# Point defects in crystals that contain lutetium: maximum shift of a host atom, defect formation energy and outward shift of the neighbours

The table lists the maximum shift of a host atom, defect formation energy and outward shift of the neighbours of 10 point defects in crystals that contain lutetium, calculated with PET-MAD-S 1.6 in UPET 0.3.1.

```
crystal      crystal structure                                                                   defect  max. shift of a host atom (Å)  defect formation energy (eV)  mean outward shift of neighbours (Å)
LuPtBi            half-Heusler                                      Bi-on-Pt antisite, cell of 24 atoms                           0.23                         4.969                                  0.20
LaLu2Ga4In5               Pmm2                        La-on-In antisite (site 5 of 5), cell of 24 atoms                           0.82                         0.575                                  0.07
Lu2YN3                    Immm                                N vacancy (site 1 of 2), cell of 29 atoms                           0.08                         4.902                                  0.06
LuNi2B2C                I4/mmm                                              C vacancy, cell of 29 atoms                           0.08                         1.112                                  0.04
LuMgGa3In3               P-4m2  Mg-on-Ga antisite (next to 2 Ga, 6 In, 2 Lu and 2 Mg), cell of 32 atoms                           0.14                        -0.331                                  0.01
Lu2CdS4                 spinel                                       S-on-Cd antisite, cell of 28 atoms                           0.27                         3.626                                  0.01
LuRu2Si2                I4/mmm                                             Lu vacancy, cell of 24 atoms                           0.02                         4.631                                  0.00
LuCu5                    F-43m                                             Lu vacancy, cell of 23 atoms                           0.05                         2.299                                 -0.05
LuMg                 CsCl type                                             Lu vacancy, cell of 31 atoms                           0.22                         1.434                                 -0.22
LuInAu2                Heusler                                             Lu vacancy, cell of 31 atoms                           0.32                         2.736                                 -0.32
```

Outward shift of the neighbours and defect formation energy do not appear to be related in any clear way here. The Bi-on-Pt antisite in LuPtBi and the Lu vacancy in LuInAu2 mark the two ends of the outward shift of the neighbours range, at 0.20 Å and -0.32 Å respectively. The defects are neutral, and their energies refer to atoms exchanged with the pure elements.